Each of the 6 crystals of space group Pmm2 that contain carbon in the table was calculated with PBEsol in CP2K 2026.2, and the columns give the lattice parameter a, Fermi velocity, lattice parameter b and density of states near the Fermi level that came out.

```
crystal,a (Å),mean Fermi velocity (×10⁵ m/s),b (Å),DOS within 0.2 eV of the Fermi level (states/eV per atom)
TiWC2,2.78,2.7,2.929,0.8
VWC2,2.76,3.1,2.854,0.7
TaCrCN,2.74,3.2,2.858,0.2
NbWC2,2.85,3.7,2.961,0.6
TaWC2,2.84,3.7,2.956,0.6
TaNbCN,2.86,3.8,2.993,0.5
```

There is a tendency in the table: a larger lattice parameter b mostly comes with a larger lattice parameter a. An example that breaks the trend is TaCrCN, which has a larger lattice parameter b than VWC2 (2.858 Å and 2.854 Å) but a lattice parameter a that is smaller (2.74 Å and 2.76 Å).